**Calculated effective electron mass and minimum direct gap for crystals of three elements**

This table covers effective electron mass and minimum direct gap for 9 crystals of three elements. The numbers come from calculations. They were run in VASP with PBE. The structures came from an earlier relaxation. That relaxation used PBE+D3(BJ). The atomic mass column needs no calculation. The formula fixes it.

```
crystal  structure  mean atomic mass (u)  electron mass (mₑ)  minimum direct gap (eV)
ZnPbSe2        R3m                 107.6                0.17                      0.8
Sn3Se5S       P3m1                  87.0                0.27                      0.8
GaInSe2       C2/m                  85.6                0.19                      0.8
Mo4Se7S       P3m1                  80.7                0.60                      1.0
Ga4SeS3       P3m1                  56.8                0.17                      1.3
CdHgCl4       C2/m                  75.8                0.42                      2.6
ZnCdCl4       P2/m                  53.3                0.37                      3.7
ZnCdCl4       C2/m                  53.3                0.38                      3.8
MgCdCl4       C2/m                  46.4                0.45                      4.1
```

Compare the mean atomic mass with the minimum direct gap. Crystals with a higher mean atomic mass mostly have a smaller minimum direct gap. This is a tendency, not a rule. Not every pair fits. CdHgCl4 has the higher mean atomic mass, 75.8 u compared with 56.8 u for Ga4SeS3. Its minimum direct gap, 2.6 eV, is larger than the 1.3 eV of Ga4SeS3. Split the table into two groups. The 5 crystals that contain selenium have a mean minimum direct gap of 0.9 eV. The rest average 3.5 eV.